Crystals of four elements: calculated density of states near the Fermi level, degree of spin polarisation near the Fermi level and maximum atomic spin moment

The table below lists the density of states near the Fermi level, degree of spin polarisation near the Fermi level and maximum atomic spin moment of 8 crystals of four elements, which I calculated with WC in SIESTA. Before these calculations, all structures had been relaxed with LDA. I cannot judge from these calculations whether each of these crystals can be made. Some exist only as calculated structures on paper.

```
crystal	structure	DOS within 0.2 eV of the Fermi level (states/eV per atom)	degree of spin polarisation (%)	max. spin moment of an atom (μB)
La2TiMnO6	Fm-3m	0.28	93.8	1.3
La2MnRuO6	Fm-3m	0.29	21.2	2.5
La2TiVO6	Fm-3m	0.40	24.6	1.2
VAuC2O6	R-3	0.51	100.0	1.8
BaSrRu2O6	Imm2	0.51	6.2	1.1
MnCoNi3Pt3	P-4m2	1.28	52.0	3.1
AuRuC2O6	R-3	0.52	63.8	0.5
La2CoAuSb4	P-4m2	0.59	41.4	1.5
```

The maximum atomic spin moment ranges from 0.5 μB for AuRuC2O6 to 3.1 μB for MnCoNi3Pt3. Knowing the maximum atomic spin moment of a crystal in this set tells me little about its density of states near the Fermi level.